### Substitution energy, distance to the site's neighbours and change in volume per atom across phosphorus-doped crystals that contain boron

The table below lists the substitution energy, distance to the site's neighbours and change in volume per atom of 8 phosphorus-doped crystals that contain boron. All values were calculated with PET-MAD-S 1.6 in UPET.

```
crystal  crystal structure                     defect  substitution energy (eV)  mean distance to neighbours (Å)  change in volume (%)
AlB2                P6/mmm  P-doped, cell of 72 atoms                       2.6                           1.8527                  2.03
YB6                  Pm-3m  P-doped, cell of 56 atoms                       3.3                           1.8634                  2.48
WB3                   R-3m  P-doped, cell of 32 atoms                       2.9                           1.8773                  2.67
YB4                 P4/mbm  P-doped, cell of 40 atoms                       3.6                           1.8806                  2.17
MgB2                P6/mmm  P-doped, cell of 72 atoms                      -0.6                           1.9187                  1.71
TiB                   Pnma  P-doped, cell of 32 atoms                      -0.8                           1.9758                  1.52
Mn2B                I4/mcm  P-doped, cell of 24 atoms                       0.5                           2.2105                  2.31
Mo5SiB2             I4/mcm  P-doped, cell of 32 atoms                       0.5                           2.4083                  1.44
```

Crystals with a higher substitution energy tend to have a larger change in volume per atom as well. P-doped YB4 and P-doped WB3 run against this tendency. P-doped YB4 has the higher substitution energy (3.6 eV against 2.9 eV), yet its change in volume per atom is smaller (2.17 % against 2.67 %). The substitution energy ranges from -0.8 eV for P-doped TiB to 3.6 eV for P-doped YB4.

The defects carry no charge. Their energies are for exchange of atoms with the pure elements.